Using VASP at the r2SCAN level, I obtained the band gap, density and volume per atom of 18 crystals that contain potassium, as listed below. I obtained the mean atomic mass from the formula of each crystal, not from the calculations.

| crystal | band gap (eV) | density (g/cm³) | mean atomic mass (u) | volume per atom (Å³) |
|---|---|---|---|---|
| KN2 (I4/mmm) | 0.00 | 2.04 | 22.37 | 18.216 |
| KLiF2 (P4/mmm) | 6.47 | 2.32 | 21.01 | 15.066 |
| K2CO3 (P6_3/mmc) | 4.11 | 2.35 | 23.03 | 16.256 |
| K4Br2O (I4/mmm) | 1.39 | 2.52 | 47.46 | 31.257 |
| K2HBrO (P2_1/m) | 4.28 | 2.54 | 35.02 | 22.877 |
| KSeCN (Pbcm) | 4.05 | 2.65 | 36.02 | 22.599 |
| K2SnO3 (Pnma) | 2.87 | 3.88 | 40.82 | 17.482 |
| KCdCO3F (P-6m2) | 2.62 | 3.90 | 32.93 | 14.008 |
| KIn2PC (P4mm) | 0.00 | 4.05 | 62.34 | 25.570 |
| K2WO4 (C2/m) | 5.21 | 4.22 | 46.58 | 18.328 |
| K2WBr6 (Fm-3m) | 0.00 | 4.41 | 82.38 | 31.004 |
| KIn2AsC (P4mm) | 0.00 | 4.49 | 71.13 | 26.295 |
| KNaSb2O6 (R3) | 3.43 | 4.64 | 40.16 | 14.380 |
| KOs2S6 (Fd-3m) | 0.00 | 4.75 | 67.99 | 23.749 |
| K2NbBiO6 (Fm-3m) | 0.72 | 5.72 | 47.61 | 13.826 |
| KTaSe3 (cubic perovskite) | 0.00 | 5.77 | 91.39 | 26.284 |
| KPb (P4/mmm) | 0.00 | 5.90 | 123.15 | 34.668 |
| KPbBi (Imma) | 0.00 | 7.01 | 151.76 | 35.926 |

In this table KPbBi has the largest volume per atom, 35.926 Å³, and K2NbBiO6 the smallest, 13.826 Å³. Crystals with a larger volume per atom mostly have a higher mean atomic mass as well. I note an exception in KN2 and K2NbBiO6: KN2 has the larger volume per atom (18.216 Å³, against 13.826 Å³ for K2NbBiO6), while its mean atomic mass of 22.37 u is lower than the 47.61 u of K2NbBiO6. Of the crystals in the table, 8 contain oxygen. Their mean volume per atom is 18.552 Å³, against 25.938 Å³ for the remaining ones. I cannot tell from these calculations whether every crystal here can actually be made. Some of them are known only on paper.